This table covers 12 crystals that contain tantalum. It shows density and mean nearest-neighbour distance. These were computed with AM05, using SIESTA. Note on the mass column: it is taken from the formula, not from the calculations.

| crystal | density (g/cm³) | mean atomic mass (u) | mean nearest-neighbour distance (Å) |
|---|---|---|---|
| Ta2W3 (C2/m) | 18.568 | 183 | 2.747 |
| TaAgPtRu (F-43m) | 15.743 | 146 | 2.716 |
| TaV2 (cubic Laves) | 10.663 | 94 | 2.641 |
| TiTaSi (Pnma) | 8.945 | 86 | 2.564 |
| Ta2GaC (P6_3/mmc) | 13.171 | 111 | 2.322 |
| TaP4 (P4/mmm) | 6.221 | 61 | 2.301 |
| TaNbC2 (P4/mmm) | 11.295 | 74 | 2.219 |
| TaMoN2 (P-3m1) | 12.425 | 76 | 2.186 |
| TiTa3N2 (P3m1) | 13.296 | 103 | 2.135 |
| Ba3LaTa3O12 (R3m) | 8.183 | 68 | 2.088 |
| Sc2TaNbO8 (Immm) | 5.762 | 41 | 1.992 |
| TaVO4 (P-4m2) | 8.333 | 49 | 1.983 |

Ta2W3 has the highest density, at 18.568 g/cm³. Sc2TaNbO8 has the lowest, at 5.762 g/cm³. Crystals with a higher mean atomic mass mostly have a higher density as well. Compare TaV2 with TaMoN2. TaV2 has the higher mean atomic mass: 94 u against 76 u. Its density is lower, though: 10.663 g/cm³ against 12.425 g/cm³. Why is TaV2 less dense than TaMoN2? Its atoms are heavier, but they take up more room: 14.68 Å³ per atom, against 10.19 Å³. Density is mean atomic mass divided by volume per atom. The larger volume more than makes up for the higher mass. For the 3 crystals that contain oxygen, the mean density comes to 7.426 g/cm³. For all other crystals, it comes to 12.259 g/cm³.